Band gap, surface energy and ionisation energy of films that contain strontium

This table covers 9 films that contain strontium. Its columns give the band gap, surface energy and ionisation energy, computed with r2SCAN+D3(BJ) using the unnamed plane-wave code.

| crystal | crystal structure | film | band gap (eV) | surface energy (J/m²) | ionisation energy (eV) |
|---|---|---|---|---|---|
| RbSrCO3F(11-20) | P-6m2 | 5.3 Å | 4.2 | 0.6 | 5.401 |
| Sr2HfSnO6(100) | I4/m | 5.6 Å | 3.6 | 1.4 | 5.618 |
| SrO2(100) | Cmcm | 10.3 Å | 3.0 | 0.5 | 4.269 |
| Sr2SnO4(110) | Cmce | 13.0 Å | 2.9 | 1.5 | 5.466 |
| SrCaO4(100) | I422 | 12.1 Å | 2.9 | 1.3 | 3.969 |
| Sr5TeSe4(001) | I4/m | 6.3 Å | 2.8 | 0.5 | 4.804 |
| SrAgBiSe3(010) | P2_1/m | 6.3 Å | 1.1 | 0.8 | 4.883 |
| SrCaSbI(110) | P4/mmm | 9.9 Å | 0.8 | 0.4 | 3.664 |
| Sr2N(11-20) | R-3m | 7.6 Å | 0.2 | 0.7 | 2.122 |

In the table, Sr2HfSnO6(100) has the highest ionisation energy. That value is 5.618 eV. At the other end sits Sr2N(11-20), with 2.122 eV. Put the ionisation energy next to the band gap. Where the ionisation energy is higher, the band gap is mostly larger as well. Not every pair follows this. For SrAgBiSe3(010), the ionisation energy is 4.883 eV, above the 3.969 eV of SrCaO4(100). But the band gap of SrAgBiSe3(010) is 1.1 eV, which is smaller than the 2.9 eV of SrCaO4(100). Compare Sr5TeSe4(001) and SrAgBiSe3(010). Their ionisation energy is nearly the same, 4.804 eV and 4.883 eV. Their band gap is clearly different, 2.8 eV and 1.1 eV. Look at the 5 crystals that contain oxygen. On average their ionisation energy is 4.945 eV. For the rest it is 3.868 eV.